### Calculated density, volume per atom and formation energy of crystals of space group P-6m2 that contain carbon

For 7 crystals of space group P-6m2 that contain carbon, the table gives the density, volume per atom and formation energy. The calculations used rev-vdW-DF2 as implemented in VASP.

| crystal | density (g/cm³) | volume per atom (Å³) | formation energy (eV/atom) |
|---|---|---|---|
| GeC11 | 2.74 | 10.354 | 0.938 |
| SiPbC2 | 5.90 | 18.258 | 1.561 |
| SiC11 | 2.22 | 9.990 | 0.571 |
| PbC11 | 4.05 | 11.608 | 2.323 |
| GePb2C | 7.90 | 26.230 | 1.530 |
| BeIn2SiC2 | 4.94 | 16.296 | 0.437 |
| SnC11 | 3.08 | 11.262 | 1.874 |

- We find no clear link between the volume per atom and the formation energy here.
- The formation energy is highest for PbC11 and lowest for BeIn2SiC2.
- The formation energy increases steadily down the group (SiC11 0.571 eV/atom, GeC11 0.938 eV/atom, SnC11 1.874 eV/atom, PbC11 2.323 eV/atom).